Using MACE-MPA-0 in MACE, we calculate the elastic constant C12, mean nearest-neighbour distance and maximum zone-centre phonon frequency without LO shift for each of 15 crystals that contain oxygen. The table shows the values.

| crystal | structure | C12 (GPa) | mean nearest-neighbour distance (Å) | max. phonon at Γ, no LO shift (cm⁻¹) |
|---|---|---|---|---|
| LaTiSeO2 | P4/mmm | 164 | 2.2751 | 348 |
| NaTaO2 | P6_3/mmc | 136 | 2.2112 | 607 |
| Sr2HgOsO6 | Fm-3m | 83 | 2.1733 | 770 |
| Ba2ZrGeO6 | P4/mmm | 78 | 2.1711 | 668 |
| Ti2GePbO6 | P4/mmm | 116 | 2.1173 | 693 |
| ZrNbO4 | P-4m2 | 225 | 2.0695 | 566 |
| LaYCr2O6 | R3 | 148 | 2.0673 | 687 |
| NbAg2OsO6 | R-3 | 123 | 2.0589 | 786 |
| CdCuO2 | R3m | 85 | 2.0410 | 462 |
| KLiNb2O6 | R3m | 90 | 2.0043 | 866 |
| CaBiAsO6 | P312 | 120 | 1.9682 | 611 |
| VAlCo2O6 | R3 | 359 | 1.9162 | 624 |
| CdCu2SiO4 | P-3m1 | 75 | 1.9041 | 657 |
| ZrSi2GeO8 | I-42m | 168 | 1.7670 | 844 |
| HfCdB2O6 | R-3 | 100 | 1.5553 | 1167 |

For these crystals, the maximum zone-centre phonon frequency without LO shift tells us little about the elastic constant C12: the two show no clear relation. The elastic constant C12 is highest for VAlCo2O6, at 359 GPa, and lowest for CdCu2SiO4, at 75 GPa.